The table contains 17 point defects in crystals that contain molybdenum together with their change in volume per atom, density of states near the Fermi level and distance to the site's neighbours, which were calculated with HSE06 in the unnamed plane-wave code.

```
crystal     crystal structure                      defect  change in volume (%)  DOS within 0.4 eV of the Fermi level (states/eV per atom)  mean distance to neighbours (Å)
MoP2                   Cmc2_1  Zr-doped, cell of 36 atoms                 1.958                                                       0.14                           2.5811
Al5Mo                    R-3c  Ni-doped, cell of 48 atoms                −0.610                                                       0.15                           2.7232
MoSi2                  I4/mmm   V-doped, cell of 27 atoms                −0.675                                                       0.16                           2.5667
Ga2Mo2C              P6_3/mmc  Ge-doped, cell of 40 atoms                −0.292                                                       0.29                           2.8685
MoP                   WC type  Na-doped, cell of 36 atoms                 1.383                                                       0.29                           2.5343
HfNb3Mo2N6               P3m1                     4.17% O                 0.483                                                       0.30                           2.2918
Ti2MoSi2               P4/mbm   W-doped, cell of 30 atoms                −0.042                                                       0.32                           2.5498
Nb2AlMo2C3           P6_3/mmc                     4.17% P                 1.205                                                       0.37                           2.3392
Mo3Ge                   Pm-3n                     8.33% W                 0.143                                                       0.40                           2.8538
MoN                   WC type   S-doped, cell of 36 atoms                 2.708                                                       0.41                           2.3115
Nb3Mo13                 Pm-3m  Ti-doped, cell of 32 atoms                 0.126                                                       0.42                           2.7516
Mo                        bcc                    3.12% Sr                 1.778                                                       0.44                           2.8363
GaMo2C               P6_3/mmc  Nb-doped, cell of 32 atoms                 0.515                                                       0.44                           2.1405
Mo3Sn                   Pm-3n  Al-doped, cell of 32 atoms                −1.056                                                       0.45                           2.7672
Ir3Mo                P6_3/mmc                    16.7% Nb                 0.513                                                       0.45                           2.7361
Mo2C                    P-31m   N-doped, cell of 27 atoms                −0.323                                                       0.52                           2.0793
PtMo3                   Pm-3n  Ni-doped, cell of 32 atoms                −0.834                                                       0.77                           2.7046
```

No clear relation between change in volume per atom and density of states near the Fermi level could be seen in this table. At the top end, the density of states near the Fermi level of Ni-doped PtMo3 was 0.77 states/eV per atom. At the bottom end was Zr-doped MoP2, with a density of states near the Fermi level of 0.14 states/eV per atom.